The table lists defect formation energy, maximum shift of a host atom and outward shift of the neighbours for 11 point defects in crystals that contain lead. All values were calculated with PBEsol in VASP 6.6.1.

<table>
<tr><th>crystal</th><th>crystal structure</th><th>defect</th><th>defect formation energy (eV)</th><th>max. shift of a host atom (Å)</th><th>mean outward shift of neighbours (Å)</th></tr>
<tr><td>YAuPb</td><td>half-Heusler</td><td>Au-on-Y antisite, cell of 24 atoms</td><td>3.6</td><td>0.04</td><td>-0.03</td></tr>
<tr><td>BaZr2PbO6</td><td>Amm2</td><td>O vacancy (3-fold site), cell of 29 atoms</td><td>5.1</td><td>0.34</td><td>0.01</td></tr>
<tr><td>CaNi4Si2Pb</td><td>P-6m2</td><td>Pb vacancy, cell of 31 atoms</td><td>1.9</td><td>0.19</td><td>0.02</td></tr>
<tr><td>Li3Pb</td><td>Fm-3m</td><td>Pb vacancy, cell of 31 atoms</td><td>1.4</td><td>0.21</td><td>0.03</td></tr>
<tr><td>PbS</td><td>rock salt</td><td>Pb vacancy, cell of 31 atoms</td><td>1.3</td><td>0.07</td><td>0.05</td></tr>
<tr><td>SnPbSe2</td><td>P4/mmm</td><td>Pb-on-Se antisite (next to 4 Pb and 2 Sn), cell of 32 atoms</td><td>2.4</td><td>0.08</td><td>0.07</td></tr>
<tr><td>Ni3Pb2S2</td><td>R-3m</td><td>Pb vacancy (6-fold site), cell of 27 atoms</td><td>1.7</td><td>0.08</td><td>0.08</td></tr>
<tr><td>Li2GePbS4</td><td>I-42m</td><td>Pb vacancy, cell of 31 atoms</td><td>3.5</td><td>0.16</td><td>0.09</td></tr>
<tr><td>Zn2Pb6Se5S3</td><td>Pm</td><td>Pb-on-S antisite (next to 3 Pb), cell of 32 atoms</td><td>3.1</td><td>0.24</td><td>0.12</td></tr>
<tr><td>SnPb3Se4</td><td>Pm-3m</td><td>Sn vacancy, cell of 31 atoms</td><td>1.5</td><td>0.18</td><td>0.18</td></tr>
<tr><td>Ag5Pb2O6</td><td>P-31m</td><td>Pb vacancy, cell of 25 atoms</td><td>5.4</td><td>0.32</td><td>0.29</td></tr>
</table>

The Pb vacancy in Ag5Pb2O6 has the largest outward shift of the neighbours in the table, 0.29 Å. The smallest outward shift of the neighbours belongs to the Au-on-Y antisite in YAuPb, with -0.03 Å. Sorting by maximum shift of a host atom gives no clear order in the outward shift of the neighbours. The defects carry no charge. Their energies assume atoms are exchanged with the pure elements.